Below are MACE-MPA-0 values of mean nearest-neighbour distance, elastic constant C13, elastic constant C33 and elastic constant C11 for 7 crystals of three elements, all calculated with MACE.

\begin{tabular}{lrrrr}
\hline
crystal & mean nearest-neighbour distance (Å) & C13 (GPa) & C33 (GPa) & C11 (GPa) \\
\hline
Na2BrCl (P4/mmm) & 3.11 & -2 & 70.37 & 69 \\
CdPbS2 (P4/mmm) & 2.89 & 31 & 104.43 & 85 \\
AlCu2Ru (P4/mmm) & 2.57 & 160 & 254.90 & 134 \\
CrFeO3 (R32) & 2.02 & 68 & 202.74 & 192 \\
Hf3Si3N8 (R3) & 1.80 & 102 & 309.73 & 251 \\
ScGa3O6 (R3) & 1.96 & 109 & 265.74 & 317 \\
Co3NiRu3 (R3m) & 2.54 & 114 & 396.34 & 457 \\
\hline
\end{tabular}

Of all entries, Na2BrCl has the largest mean nearest-neighbour distance, at 3.11 Å, and Hf3Si3N8 the smallest mean nearest-neighbour distance, at 1.80 Å. The elastic constant C11 is usually lower where the mean nearest-neighbour distance is larger. Co3NiRu3 runs against this trend: its mean nearest-neighbour distance is larger than that of Hf3Si3N8 (2.54 Å against 1.80 Å), yet its elastic constant C11 is higher (457 GPa against 251 GPa). AlCu2Ru and Co3NiRu3 nearly match in mean nearest-neighbour distance (2.57 Å, 2.54 Å) but not in elastic constant C11 (134 GPa, 457 GPa).